## Density of states near the Fermi level, change in volume per atom and substitution energy calculated for copper-doped crystals

For 7 copper-doped crystals, the density of states near the Fermi level, change in volume per atom and substitution energy were computed at the r2SCAN level with the unnamed plane-wave code. The results are collected in the table.

```
crystal	crystal structure	defect	DOS within 0.4 eV of the Fermi level (states/eV per atom)	change in volume (%)	substitution energy (eV)
TaBe2	cubic Laves	Cu-doped, cell of 24 atoms	0.500	-2.81	0.56
LiMg7	P-6m2	Cu-doped, +0.5% biaxial strain in the (0001) plane, cell of 24 atoms	0.337	-2.00	0.39
NbN	WC type	Cu-doped, cell of 36 atoms	0.171	-0.55	4.09
LaAu	Cmcm	Cu-doped, −0.5% biaxial strain in the (001) plane, cell of 24 atoms	0.742	-0.52	1.54
Ir3Mo	P6_3/mmc	Cu-doped, cell of 24 atoms	0.621	-0.49	1.05
Ba3Zn2Au2P4	P-3m1	Cu-doped, cell of 44 atoms	0.092	-0.44	0.47
CoSi	CsCl type	Cu-doped, cell of 32 atoms	0.469	0.65	1.94
```

For these crystals, the density of states near the Fermi level cannot be judged from the substitution energy, as no clear trend is seen. Among the crystals listed, Cu-doped LaAu has the highest density of states near the Fermi level, at 0.742 states/eV per atom, and Cu-doped Ba3Zn2Au2P4 the lowest, at 0.092 states/eV per atom. Only neutral defects are considered, and the energies are stated for exchange of atoms with the pure elements.